Calculations with SevenNet-l3i5 in SevenNet gave the minimum optical phonon frequency, elastic constant C33 and bulk modulus shown here for 7 crystals that contain cobalt.

```
crystal,min. optical phonon at Γ (cm⁻¹),C33 (GPa),bulk modulus (GPa)
MnCoP (P-62m),117.2,136.00,128
MnCoB2 (I-4m2),114.0,327.98,243
Hf3Co3SiGe2 (P-6),73.6,232.61,165
BaMnCoAs2 (I-4m2),67.7,61.12,49
Al2CoAg (P4/mmm),55.6,135.44,129
Al6Co (I4/mmm),45.1,114.40,106
Al7Co4Ni3 (P3m1),31.1,246.54,141
```

The elastic constant C33 is highest for MnCoB2 (327.98 GPa) and lowest for BaMnCoAs2 (61.12 GPa). Crystals with a higher bulk modulus tend to have a higher elastic constant C33. The tendency does not hold in every case. Compare Hf3Co3SiGe2 and Al7Co4Ni3: the former has the higher bulk modulus (165 GPa against 141 GPa), but its elastic constant C33 is lower (232.61 GPa against 246.54 GPa).